### Formation energy, mean nearest-neighbour distance, density and density of states near the Fermi level calculated for crystals that contain platinum

The table below lists the formation energy, mean nearest-neighbour distance, density and density of states near the Fermi level of 11 crystals that contain platinum, all calculated with r2SCAN+rVV10 in the unnamed code.

| crystal | structure | formation energy (eV/atom) | mean nearest-neighbour distance (Å) | density (g/cm³) | DOS within 0.2 eV of the Fermi level (states/eV per atom) |
|---|---|---|---|---|---|
| CuPt3 | I4/mmm | -0.092 | 2.722 | 18.857 | 1.18 |
| Fe2NiPt5 | I4/mmm | -0.279 | 2.696 | 16.959 | 0.64 |
| PtRu5 | P-6m2 | 0.009 | 2.617 | 14.155 | 0.88 |
| ZrPtSi2Ge2 | C2 | -0.142 | 2.613 | 8.243 | 0.48 |
| MnCo5Pt2 | I4/mmm | -0.176 | 2.602 | 12.326 | 0.53 |
| Co3Pt | Cu3Au type | -0.100 | 2.573 | 12.811 | 0.69 |
| PtWSe4 | P3m1 | -0.328 | 2.526 | 8.854 | 0.18 |
| NbPtSe2S2 | C2/m | -0.643 | 2.470 | 6.547 | 0.53 |
| PtGe | zinc blende | -0.138 | 2.401 | 10.431 | 0.41 |
| NiPtSiGe | P2_1/m | -0.486 | 2.361 | 10.422 | 0.34 |
| Ni3PtSi3Ge | Pm | -0.468 | 2.313 | 8.443 | 0.30 |

A larger mean nearest-neighbour distance tended to go with a higher density of states near the Fermi level in this set. ZrPtSi2Ge2 did not follow this tendency. Its mean nearest-neighbour distance was larger than that of Co3Pt (2.613 Å against 2.573 Å), yet its density of states near the Fermi level was lower, at 0.48 states/eV per atom against 0.69 states/eV per atom.